Volume per atom and density across a set of crystals of space group R3

The following table summarises calculated volume per atom and density for 15 crystals of space group R3, obtained with SevenNet-0 in SevenNet. Of the quantities in the table, the mean atomic mass is the one that follows from the formula rather than from a calculation.

```json
[
  {"crystal": "NaH6SO6F", "volume per atom (Å³)": 8.39, "mean atomic mass (u)": 11.7, "density (g/cm³)": 2.3},
  {"crystal": "LiNb2HO6", "volume per atom (Å³)": 10.12, "mean atomic mass (u)": 29.0, "density (g/cm³)": 4.8},
  {"crystal": "Ba3Mg2ZnB3O9F3", "volume per atom (Å³)": 14.08, "mean atomic mass (u)": 36.2, "density (g/cm³)": 4.3},
  {"crystal": "Zn4SiGeSn2O12", "volume per atom (Å³)": 10.51, "mean atomic mass (u)": 39.6, "density (g/cm³)": 6.3},
  {"crystal": "KLiTaNbO6", "volume per atom (Å³)": 13.02, "mean atomic mass (u)": 41.6, "density (g/cm³)": 5.3},
  {"crystal": "Ga3InO6", "volume per atom (Å³)": 10.79, "mean atomic mass (u)": 42.0, "density (g/cm³)": 6.5},
  {"crystal": "Zn5CdO6", "volume per atom (Å³)": 13.09, "mean atomic mass (u)": 44.6, "density (g/cm³)": 5.7},
  {"crystal": "Ga5InN6", "volume per atom (Å³)": 12.38, "mean atomic mass (u)": 45.6, "density (g/cm³)": 6.1},
  {"crystal": "Li2TaNbS6", "volume per atom (Å³)": 19.98, "mean atomic mass (u)": 48.0, "density (g/cm³)": 4.0},
  {"crystal": "Li2IrReO6", "volume per atom (Å³)": 10.24, "mean atomic mass (u)": 48.8, "density (g/cm³)": 7.9},
  {"crystal": "Ni4Si3Ge", "volume per atom (Å³)": 11.81, "mean atomic mass (u)": 49.0, "density (g/cm³)": 6.9},
  {"crystal": "Ga2InN3", "volume per atom (Å³)": 13.11, "mean atomic mass (u)": 49.4, "density (g/cm³)": 6.3},
  {"crystal": "La3ScO6", "volume per atom (Å³)": 16.11, "mean atomic mass (u)": 55.8, "density (g/cm³)": 5.7},
  {"crystal": "In3BiO6", "volume per atom (Å³)": 14.10, "mean atomic mass (u)": 64.9, "density (g/cm³)": 7.6},
  {"crystal": "TaV2MoSe6", "volume per atom (Å³)": 20.37, "mean atomic mass (u)": 85.3, "density (g/cm³)": 7.0}
]
```

At 7.9 g/cm³, the density of Li2IrReO6 is highest among these crystals, and at 2.3 g/cm³, that of NaH6SO6F is lowest. On the whole, the density follows the mean atomic mass, with crystals of higher mean atomic mass mostly showing a higher density. A counterexample is provided by Li2TaNbS6, whose mean atomic mass of 48.0 u is higher than the 39.6 u of Zn4SiGeSn2O12, while its density of 4.0 g/cm³ is lower than that of Zn4SiGeSn2O12, which is 6.3 g/cm³. Density is the mean atomic mass divided by the volume per atom. For Li2TaNbS6 the mean atomic mass is higher than for Zn4SiGeSn2O12, but the volume per atom is larger still in proportion, 19.98 Å³ against 10.51 Å³. This is why Li2TaNbS6 is the less dense crystal. For Li2TaNbS6 and Li2IrReO6, the mean atomic mass takes almost the same value (48.0 u and 48.8 u), whereas the density clearly does not (4.0 g/cm³ and 7.9 g/cm³).